Calculations with PBEsol in VASP were carried out for 14 crystals that contain nickel, and the resulting minimum optical phonon frequency, mean nearest-neighbour distance and density are tabulated below.

```
crystal            min. optical phonon at Γ (cm⁻¹)  mean nearest-neighbour distance (Å)  density (g/cm³)
Ni3Sn (Fm-3m)                               165.79                                 2.53             9.80
MnFeNi6 (P4/mmm)                            163.49                                 2.46             8.96
ScNi3B2 (P6/mmm)                            153.53                                 2.19             6.59
Ni2Au (Immm)                                138.02                                 2.52            13.79
NbAl2Ni (I-4m2)                             131.22                                 2.67             5.93
TaNi2Pb (Heusler)                           109.95                                 2.68            14.09
Al5Ni (P2/m)                                 97.68                                 2.63             3.66
NiPtSi2 (Pmc2_1)                             79.89                                 2.32             9.65
Al5Ni4Pt (P4/mmm)                            69.37                                 2.50             7.66
SrNi2Ag3 (P6/mmm)                            68.69                                 2.71             8.16
BaNi2SbAs (I4mm)                            -56.21                                 2.59             7.16
Al3Ni4Pt (Im-3m)                            -82.23                                 2.50             8.79
NiIr (Cmmm)                                -119.83                                 2.52            16.34
Ca2NiWO6 (Fm-3m)                           -220.87                                 2.08             6.01
```

The highest minimum optical phonon frequency in the table is found for Ni3Sn, at 165.79 cm⁻¹, and the lowest minimum optical phonon frequency for Ca2NiWO6, at -220.87 cm⁻¹. The density and the minimum optical phonon frequency appear to vary independently of each other in this set. A similar density does not guarantee a similar minimum optical phonon frequency. For MnFeNi6 and Al3Ni4Pt, the density is 8.96 g/cm³ and 8.79 g/cm³, but the minimum optical phonon frequency is 163.49 cm⁻¹ and -82.23 cm⁻¹. It should be observed that the negative entries in the phonon table stand for imaginary frequencies. Their presence means that the structure is unstable in this form.